## Zirconium vacancies: maximum shift of a host atom, defect formation energy and outward shift of the neighbours

This entry collects calculated values of the maximum shift of a host atom, defect formation energy and outward shift of the neighbours for 12 zirconium vacancies. All calculations were carried out in the unnamed plane-wave code at the r2SCAN level.

| crystal | crystal structure | defect | max. shift of a host atom (Å) | defect formation energy (eV) | mean outward shift of neighbours (Å) |
|---|---|---|---|---|---|
| ZrNbN2 | P-6m2 | Zr vacancy, cell of 35 atoms | 0.087 | 1.78 | 0.07 |
| ZrAs | P6_3/mmc | Zr vacancy, cell of 31 atoms | 0.104 | 0.30 | -0.05 |
| Zr3InN2 | P6_3/mmc | Zr vacancy (3-fold site), cell of 35 atoms | 0.121 | 2.52 | 0.08 |
| Zr3TiNb2N6 | Cm | Zr vacancy (site 3 of 3), cell of 23 atoms | 0.124 | 2.14 | 0.08 |
| ZrAl3 | I4/mmm | Zr vacancy, cell of 39 atoms | 0.138 | 0.80 | -0.06 |
| Zr5TaGe4 | P4/m | Zr vacancy (6-fold site), cell of 29 atoms | 0.138 | 3.88 | -0.06 |
| Zr4CN3 | C2/m | Zr vacancy (next to 2 C and 4 N), cell of 31 atoms | 0.140 | 5.75 | 0.10 |
| ZrHfTi2N4 | C2/m | Zr vacancy, cell of 31 atoms | 0.143 | 2.01 | 0.05 |
| Zr2PtIr3Si4 | P-4m2 | Zr vacancy, cell of 29 atoms | 0.148 | 3.64 | 0.00 |
| Zr4O | R-3 | Zr vacancy (14-fold site), cell of 29 atoms | 0.161 | 2.94 | 0.14 |
| ZrTiSi4 | Amm2 | Zr vacancy, cell of 29 atoms | 0.214 | 3.90 | -0.12 |
| ZrO2 | P2_1/c | Zr vacancy, cell of 23 atoms | 0.651 | 17.27 | 0.19 |

With 17.27 eV, the Zr vacancy in ZrO2 shows the highest defect formation energy of the set, while the Zr vacancy in ZrAs, with 0.30 eV, shows the lowest. Crystals with a larger maximum shift of a host atom tend, on the whole, to have a higher defect formation energy as well. The Zr vacancy in Zr4O and the Zr vacancy in Zr4CN3 illustrate that the relation is not strict: the Zr vacancy in Zr4O has the larger maximum shift of a host atom of the two (0.161 Å against 0.140 Å), yet the lower defect formation energy (2.94 eV against 5.75 eV).